Each row is one of 11 crystals of space group Pmm2. The columns give the minimum optical phonon frequency, maximum zone-centre phonon frequency without LO shift and density. These are calculated values (GFN1-xTB, tblite).

| crystal | min. optical phonon at Γ (cm⁻¹) | max. phonon at Γ, no LO shift (cm⁻¹) | density (g/cm³) |
|---|---|---|---|
| In7BAs8 | -312.4 | 651.54 | 5.8 |
| In3BAs2P2 | -250.2 | 640.75 | 5.2 |
| In3AsP2 | 33.6 | 344.83 | 4.9 |
| In6AsP5 | 34.9 | 348.08 | 4.7 |
| Si3Ge4Sn | 47.1 | 342.68 | 4.2 |
| Ga3AlAs4 | 56.7 | 328.12 | 4.8 |
| Si2GeSn | 57.2 | 457.55 | 4.2 |
| Al3Ga3AsP5 | 59.6 | 401.06 | 3.3 |
| Ga4As3P | 60.6 | 304.26 | 4.7 |
| Si7Sn | 64.4 | 464.89 | 2.9 |
| Si3GeSnC3 | 100.3 | 767.47 | 4.7 |

Compare the minimum optical phonon frequency and density columns. Mostly, where the minimum optical phonon frequency is higher, the density is lower. Compare Si3GeSnC3 (minimum optical phonon frequency 100.3 cm⁻¹, density 4.7 g/cm³) with Al3Ga3AsP5 (minimum optical phonon frequency 59.6 cm⁻¹, density 3.3 g/cm³). Si3GeSnC3 has the higher minimum optical phonon frequency, yet the higher density. 4 crystals in the table contain indium. Their mean density is 5.2 g/cm³. For the others, the mean is 4.1 g/cm³. Al3Ga3AsP5 and Ga4As3P have almost the same minimum optical phonon frequency, 59.6 cm⁻¹ and 60.6 cm⁻¹. Their density differs clearly: 3.3 g/cm³ for Al3Ga3AsP5, 4.7 g/cm³ for Ga4As3P.

A negative number in this table stands for an imaginary frequency. It means the structure is not stable in this form.